## Values of lattice parameter a and elastic constant C12 in crystals with the rock-salt structure

The table lists the lattice parameter a and elastic constant C12 of 9 crystals with the rock-salt structure, calculated with PET-MAD-S 1.6 in UPET.

| crystal | a (Å) | C12 (GPa) |
|---|---|---|
| LaSb | 6.55 | 12 |
| GeS | 5.42 | 6 |
| TiAs | 5.18 | 32 |
| LiCl | 5.12 | 22 |
| NaF | 4.60 | 21 |
| TaN | 4.39 | 128 |
| TiC | 4.34 | 121 |
| GeC | 4.34 | 94 |
| AlN | 4.04 | 151 |

Of all entries, the elastic constant C12 is highest for AlN, at 151 GPa, and lowest for GeS, at 6 GPa. Elastic constant C12 and lattice parameter a mostly move in opposite directions in this set. Compare TiAs and NaF: elastic constant C12 32 GPa and 21 GPa, lattice parameter a 5.18 Å and 4.60 Å. Despite the higher elastic constant C12, TiAs has the larger lattice parameter a.